# Results for point defects in crystals that contain silver: maximum gap near the Fermi level, distance to the site's neighbours and change in volume per atom

We calculated the maximum gap near the Fermi level, distance to the site's neighbours and change in volume per atom of 10 point defects in crystals that contain silver with PBE, using GPAW 26.7.0. The values are collected below.

```
crystal   crystal structure                                          defect  max. gap near the Fermi level (eV)  mean distance to neighbours (Å)  change in volume (%)
AgBS2                 I-42d                                        12.5% Pb                                1.31                           2.7610                  2.22
AgGaS2                I-42d                      Ge-doped, cell of 32 atoms                                0.46                           2.4201                  1.02
GaAgSe2               I-42d                       S-doped, cell of 32 atoms                                0.24                           2.4582                 −0.92
K2AgAs                 Cmcm                      Cs-doped, cell of 32 atoms                                1.07                           3.8229                  1.76
AgCl                   R-3m  6.25% S, −3% biaxial strain in the (111) plane                                0.80                           2.5629                  0.86
AlAgTe2               I-42d                                          25% Hg                                0.54                           2.9813                  3.44
NaAgCl2                P3m1                                        16.7% Cd                                0.50                           3.0184                  1.57
Na4AgCl5               Immm                      Se-doped, cell of 30 atoms                                2.27                           2.8815                  1.36
YAgF4                  R-3m                      Ca-doped, cell of 24 atoms                                2.66                           2.3845                 −3.56
HfAg4S4               I-42m                      Se-doped, cell of 36 atoms                                1.01                           2.6691                  0.79
```

The distance to the site's neighbours mostly follows the change in volume per atom. A crystal whose change in volume per atom is larger usually also has a larger distance to the site's neighbours. Compare AgBS2 with 12.5% Pb and NaAgCl2 with 16.7% Cd: the change in volume per atom of AgBS2 with 12.5% Pb is larger (2.22 % against 1.57 %), while its distance to the site's neighbours of 2.7610 Å is smaller than the 3.0184 Å of NaAgCl2 with 16.7% Cd. Ge-doped AgGaS2 and Se-doped HfAg4S4 form a further exception. Ge-doped AgGaS2's change in volume per atom is larger, at 1.02 % against 0.79 %, and still its distance to the site's neighbours is smaller: 2.4201 Å against 2.6691 Å for Se-doped HfAg4S4. AlAgTe2 with 25% Hg has the largest change in volume per atom, at 3.44 %. Ca-doped YAgF4 has the smallest, at −3.56 %.